The table lists the maximum atomic spin moment and density of states near the Fermi level of 6 films that contain manganese, calculated with r2SCAN+rVV10 in VASP. Structural relaxation was carried out earlier with a separate method, PBE.

| crystal | crystal structure | film | max. spin moment of an atom (μB) | DOS within 0.2 eV of the Fermi level (states/eV per atom) |
|---|---|---|---|---|
| MnFeNi4Si2(110) | – | 8 Å, Fe at the surface | 3.7 | 0.6 |
| MnNi2Si(110) | – | 8 Å, Mn at the surface | 4.1 | 0.6 |
| MnRuP2(010) | Pmc2_1 | 12.2 Å | 2.3 | 0.6 |
| Mn3Pt5Re2Sb5(110) | – | 11 Å, Re at the surface | 4.2 | 0.5 |
| MnPtSb(110) | half-Heusler | 11.0 Å | 4.2 | 0.4 |
| MnCrB8(100) | C2/m | 5.4 Å | 2.8 | 0.2 |

The density of states near the Fermi level does not follow the maximum atomic spin moment in any clear way here.